Values of maximum atomic spin moment and density of states near the Fermi level for 6 films that contain iron are given below. They were calculated with VASP at the r2SCAN+rVV10 level. Relaxation of the structures was done earlier with PBEsol, not with the method used here.

\begin{tabular}{lrrrr}
\hline
crystal & crystal structure & film & max. spin moment of an atom (μB) & DOS within 0.2 eV of the Fermi level (states/eV per atom) \\
\hline
Fe3Pd(111) & Cu3Au type & 8.5 Å & 3.1 & 1.030 \\
MnFe2Co2(001) & Immm & 18.4 Å & 3.2 & 0.735 \\
FeNi(11-20) & WC type & 6.2 Å & 3.2 & 0.661 \\
FeSb2(010) & Pnnm & 6.4 Å & 2.2 & 0.560 \\
LiFe6Ge4(0001) & R-3m & 19.1 Å & 2.5 & 0.458 \\
FeTe2(010) & – & 9 Å, Te at the surface & 2.2 & 0.351 \\
\hline
\end{tabular}

For Fe3Pd(111) the density of states near the Fermi level is 1.030 states/eV per atom, the highest value here. For FeTe2(010) it is 0.351 states/eV per atom, the lowest value. The density of states near the Fermi level and the maximum atomic spin moment tend to increase together in this table. Compare Fe3Pd(111) with FeNi(11-20). The density of states near the Fermi level is 1.030 states/eV per atom for Fe3Pd(111) and 0.661 states/eV per atom for FeNi(11-20). The maximum atomic spin moment is 3.1 μB for Fe3Pd(111) and 3.2 μB for FeNi(11-20), so Fe3Pd(111) has the smaller maximum atomic spin moment despite its higher density of states near the Fermi level.